Calculated values of band gap, volume per atom and formation energy are reported here for 10 crystals that contain phosphorus. They were obtained with GPAW at the r2SCAN level. The mean atomic mass requires no calculation, being determined by the composition of each crystal.

| crystal | band gap (eV) | volume per atom (Å³) | mean atomic mass (u) | formation energy (eV/atom) |
|---|---|---|---|---|
| In2CdSnP4 (I-42m) | 0.9 | 25.5 | 73.1 | -0.2857 |
| Al2Ga2SbAs2P (Amm2) | 0.7 | 23.8 | 62.0 | -0.4430 |
| BaNbPO2 (P4/mmm) | 0.0 | 17.4 | 58.6 | -2.0404 |
| Al2InAsP2 (Imm2) | 1.6 | 22.9 | 50.9 | -0.5977 |
| LiCdP (half-Heusler) | 1.1 | 18.9 | 50.1 | -0.5684 |
| SiGe5P8 (Pm) | 0.0 | 22.9 | 45.6 | 0.2044 |
| Al4SbP2N (P-4m2) | 0.6 | 19.1 | 38.2 | -0.5413 |
| AlP (WC type) | 0.0 | 16.7 | 29.0 | -0.1409 |
| B3AsP2 (Imm2) | 1.3 | 12.3 | 28.2 | -0.3497 |
| Ca3AsPO8 (R3m) | 5.4 | 12.1 | 27.2 | -2.7384 |

Crystals with a higher mean atomic mass generally also have a larger volume per atom, although the trend is not without exceptions. The trend does not hold for BaNbPO2 and SiGe5P8. The mean atomic mass is higher for BaNbPO2 (58.6 u) than for SiGe5P8 (45.6 u), but the volume per atom of BaNbPO2, 17.4 Å³, is smaller than the 22.9 Å³ of SiGe5P8. Across the table, the volume per atom is largest for In2CdSnP4 (25.5 Å³) and smallest for Ca3AsPO8 (12.1 Å³).